Crystals of four elements: minimum direct gaps

Here are 10 crystals of four elements. The columns show minimum direct gaps. These are calculated values. The method is RPBE, and the program is ABINIT. A separate method was used for the structures. They were relaxed with PBE first. The mean atomic mass is not a calculated result. It follows from the formula.

| crystal | minimum direct gap (eV) | mean atomic mass (u) |
|---|---|---|
| ScAlMgO4 (R3m) | 4.44 | 23 |
| Sr2ZrHfO6 (P4mm) | 3.84 | 54 |
| Ba3Zr2HfO9 (P4/mmm) | 3.50 | 61 |
| Sr2HfTiO6 (Fm-3m) | 2.58 | 50 |
| Ga2B3P2N3 (Cm) | 1.86 | 28 |
| YBe2N2Cl (P-6m2) | 1.73 | 28 |
| Be2GaN2Cl (P-6m2) | 1.22 | 25 |
| Li2TaNbS6 (R3) | 0.99 | 48 |
| Be2InN2Cl (P-6m2) | 0.91 | 33 |
| GaInCu2O4 (P-3m1) | 0.91 | 47 |

In this set, the mean atomic mass does not follow the minimum direct gap in any clear way. 5 of the crystals contain oxygen. Their mean minimum direct gap is 3.05 eV. For the others it is 1.34 eV.